Crystals of three elements: calculated effective electron mass and mean nearest-neighbour distance

The effective electron mass and mean nearest-neighbour distance reported here for 13 crystals of three elements are calculated values. I obtained them with PBE+D3(BJ), as implemented in GPAW, and list them in the table.

| crystal | structure | electron mass (mₑ) | mean nearest-neighbour distance (Å) |
|---|---|---|---|
| BaSrO2 | P4/mmm | 0.50 | 2.6878 |
| CaCdCl4 | C2/m | 0.48 | 2.6702 |
| Zn2HgTe3 | P6_3mc | 0.04 | 2.6667 |
| Y2SeS2 | P-3m1 | 0.92 | 2.6011 |
| Hf3SeS5 | P3m1 | 0.55 | 2.5562 |
| GaInSe2 | Pm | 0.09 | 2.5509 |
| Ga3Te2Se | C2/m | 0.21 | 2.5260 |
| W2TeS3 | P3m1 | 0.43 | 2.4650 |
| GaCuCl4 | P2/m | 0.68 | 2.4023 |
| Ga7InS8 | P3m1 | 0.19 | 2.3786 |
| ZnSn3O4 | P4mm | 0.49 | 2.0957 |
| LaAlO3 | cubic perovskite | 0.56 | 2.0538 |
| InCuO2 | R-3m | 0.48 | 1.9383 |

The mean nearest-neighbour distance and the effective electron mass show no consistent relation across these crystals.